A comparison of longitudinal speed of sound, mean nearest-neighbour distance, Poisson's ratio and transverse speed of sound across crystals that contain oxygen

Listed below are 17 crystals that contain oxygen, each with its longitudinal speed of sound, mean nearest-neighbour distance, Poisson's ratio and transverse speed of sound, all calculated with SevenNet-l3i5 as implemented in SevenNet 0.13.0.

```
crystal,structure,longitudinal speed of sound (km/s),mean nearest-neighbour distance (Å),Poisson's ratio,transverse speed of sound (km/s)
BaSrPb2O6,P4/mmm,4.906,2.332,0.276,2.7
Mg4ZnO5,R-3m,7.924,2.127,0.253,4.6
CrCo2WO8,P2,6.776,1.882,0.344,3.3
Ge2SnO6,C2,3.481,1.786,0.266,2.0
TaAlPb2O6,P4/mmm,5.607,2.111,0.265,3.2
Zr2Si2SO7,Cm,6.537,1.757,0.287,3.6
LuNbO4,P2_1,6.035,2.039,0.308,3.2
Ba2MnHgO4,P4/mmm,2.995,2.277,0.215,1.8
SiGeSnPbO8,Imm2,6.545,1.881,0.286,3.6
Mg2ZrHfO6,P4/mmm,7.063,2.213,0.320,3.6
TiNbPb2O6,R3m,4.841,2.117,0.302,2.6
BaSrZrTiO6,F-43m,6.928,2.185,0.284,3.8
Zn2GeSnO6,R3,6.665,1.968,0.307,3.5
Mg2Hg3O5,Imm2,3.927,2.083,0.398,1.6
Lu2Pb2O7,C2/m,3.795,2.105,0.396,1.6
HfTeO4,Cmmm,5.778,2.118,0.310,3.0
RuBiO3,R3c,4.537,2.129,0.369,2.1
```

The longitudinal speed of sound and the transverse speed of sound rise together in most cases, though not in every pair of crystals. One departure concerns CrCo2WO8 and Zr2Si2SO7. With a longitudinal speed of sound of 6.776 km/s, CrCo2WO8 exceeds Zr2Si2SO7 (6.537 km/s), while its transverse speed of sound, at 3.3 km/s, is lower than that of Zr2Si2SO7, at 3.6 km/s.